What follows are the calculated density and volume per atom of 18 crystals of four elements. The method was PET-MAD-S 1.6+D3(BJ), and the program was UPET.

| crystal | density (g/cm³) | volume per atom (Å³) |
|---|---|---|
| MgSnPbBr6 (P312) | 4.9 | 31.53 |
| MgAg2GeTe4 (Ama2) | 5.4 | 31.35 |
| In8Te2Se5S (P3m1) | 5.5 | 30.44 |
| Cd6TeSe2S3 (Cm) | 5.3 | 27.51 |
| GaIn3As3P (Pm) | 5.4 | 25.89 |
| Al6Sb3As2P (Cm) | 3.9 | 25.30 |
| GeSnSe3S (Pm) | 5.4 | 23.64 |
| Al2Ga4As3P3 (P1) | 4.2 | 21.25 |
| LuY2Ni3Sb3 (P3m1) | 8.1 | 20.39 |
| CsKH2F4 (I422) | 3.3 | 15.93 |
| Ba2HfTiO6 (Fm-3m) | 7.4 | 13.49 |
| Sc5Ga2InN8 (P1) | 4.7 | 12.96 |
| YScInN3 (Imm2) | 6.3 | 12.75 |
| LaBe2N2Cl (P-6m2) | 4.8 | 12.68 |
| HfTi2Si3C6 (Cm) | 5.0 | 12.00 |
| BaCaTi2O6 (P4/mmm) | 5.1 | 11.94 |
| InGaZnO4 (R3m) | 6.5 | 11.54 |
| AlBPN (R3m) | 3.0 | 11.32 |

There is no clear link between the volume per atom and the density in these crystals. A crystal's density is its mean atomic mass divided by its volume per atom. With mass in u and volume in Å³, a factor of 1.6605 converts the result to g/cm³.